### Mean nearest-neighbour distance, formation energy and density across crystals that contain silicon, calculated values

I ran MACE-MPA-0 calculations in MACE for 12 crystals that contain silicon and collected their mean nearest-neighbour distance, formation energy and density in the table below. The mean atomic mass in the table is not a calculated result. It follows directly from the chemical formula.

```
crystal	structure	mean nearest-neighbour distance (Å)	formation energy (eV/atom)	mean atomic mass (u)	density (g/cm³)
ScAlSi2O7	C2	1.705	-3.1589	21.83	3.369
Co2NiPtSi4	Pm	2.298	-0.5690	60.50	7.930
Ni3PtSi4Ge4	I4/mmm	2.419	-0.2816	64.50	6.884
Co5Ru3Si8	Cm	2.336	-0.5219	51.41	6.832
HfTi2SiO8	Pm	1.900	-3.1384	35.86	5.686
NbIrSi	Pnma	2.503	-0.8656	104.40	11.568
Zr2Si3C5	P3m1	1.981	-0.0387	32.68	4.215
TiTaSi2Ge2	C2	2.615	-0.3951	71.71	7.821
Li2ZnSiGeO6	P2	1.759	-2.1989	25.09	3.036
ScSi4Sn3	Pm-3m	2.798	0.2051	64.18	4.867
ZrHfSi2Ge2	C2	2.699	-0.4773	78.52	7.665
BaMgSi	P4/nmm	3.051	-0.3909	63.24	3.673
```

The data show a positive link between formation energy and mean nearest-neighbour distance, although some crystals may not follow it. I find that Zr2Si3C5 and NbIrSi break the tendency. Zr2Si3C5 has the higher formation energy (-0.0387 eV/atom to -0.8656 eV/atom), while its mean nearest-neighbour distance, 1.981 Å, is smaller than that of NbIrSi, 2.503 Å. The 3 crystals that contain oxygen have a mean formation energy of -2.8321 eV/atom. For the others the mean is -0.3706 eV/atom. ScSi4Sn3 has the highest formation energy in the table, at 0.2051 eV/atom, and ScAlSi2O7 the lowest formation energy, at -3.1589 eV/atom. I cannot judge from these calculations whether each of these crystals can be made. Some exist only as calculated structures on paper.